For 9 crystals that contain phosphorus, the density of states near the Fermi level and volume per atom were calculated with optB88-vdW, using CP2K. The table collects the results.

\begin{tabular}{lrr}
\hline
crystal & DOS within 0.2 eV of the Fermi level (states/eV per atom) & volume per atom (Å³) \\
\hline
PbP (P4/mmm) & 0.604 & 26.3 \\
Cd3P2 (Pn-3m) & 0.165 & 25.0 \\
In2PN (P3m1) & 0.135 & 21.3 \\
GaBSbP (R3m) & 0.373 & 19.5 \\
GaP (WC type) & 0.431 & 18.4 \\
NbP (WC type) & 0.311 & 16.3 \\
TaP (WC type) & 0.154 & 16.0 \\
WP (WC type) & 0.402 & 14.8 \\
MoP (WC type) & 0.409 & 14.7 \\
\hline
\end{tabular}

The highest density of states near the Fermi level belongs to PbP (0.604 states/eV per atom), the lowest density of states near the Fermi level to In2PN (0.135 states/eV per atom). Sorting by density of states near the Fermi level leaves the volume per atom without a recognisable pattern.